### Calculated density of states near the Fermi level, distance to the site's neighbours, maximum atomic spin moment and change in volume per atom for point defects in crystals that contain iron

The numbers below are calculated, not measured: density of states near the Fermi level, distance to the site's neighbours, maximum atomic spin moment and change in volume per atom for 13 point defects in crystals that contain iron, obtained with PBE in VASP 6.6.1.

```
crystal	crystal structure	defect	DOS within 0.4 eV of the Fermi level (states/eV per atom)	mean distance to neighbours (Å)	max. spin moment of an atom (μB)	change in volume (%)
Fe3N	P6_322	16.7% B	0.84	1.975	2.2	0.8
FeAuPd6	P4/mmm	Pt-doped, cell of 32 atoms	1.00	2.805	3.3	-0.5
Fe2CoNi	P4/mmm	25% Cu	1.10	2.641	2.7	0.6
FeSe	NiAs type	25% As	1.12	2.497	2.4	-2.2
Fe3CoB4	Pm	12.5% P	0.77	1.987	1.1	4.4
FeSn	P6/mmm	Sb-doped, cell of 36 atoms	0.79	2.648	2.1	0.2
LaFeSi	P4/nmm	Mn-doped, cell of 24 atoms	0.89	2.403	2.2	0.7
CrFeN2	P3m1	5.56% S	0.71	2.291	1.8	1.6
FeCo	R-3m	Zn-doped, cell of 32 atoms	1.15	2.537	2.5	0.2
Fe3Ni3Pt2	P-4m2	8.33% Ga	0.95	2.650	2.9	0.4
MnFeNi2	P4/mmm	12.5% Co	1.08	2.503	3.3	1.5
FeCoB	Fmmm	8.33% C	0.87	2.138	2.0	-0.1
Fe2Ni	I4/mmm	11.1% Zn	0.83	2.536	2.5	0.6
```

The distance to the site's neighbours ranges from 1.975 Å for Fe3N with 16.7% B up to 2.805 Å for Pt-doped FeAuPd6. As a rough rule, crystals with a larger maximum atomic spin moment here also tend to have a larger distance to the site's neighbours, though not in every case.

For MnFeNi2 with 12.5% Co and Sb-doped FeSn, the maximum atomic spin moment is 3.3 μB and 2.1 μB, and the distance to the site's neighbours is 2.503 Å and 2.648 Å. Here the crystal with the larger maximum atomic spin moment has the smaller distance to the site's neighbours, against the tendency. Another exception: Fe3N with 16.7% B has a larger maximum atomic spin moment than CrFeN2 with 5.56% S (2.2 μB against 1.8 μB), but its distance to the site's neighbours is smaller, 1.975 Å compared with 2.291 Å.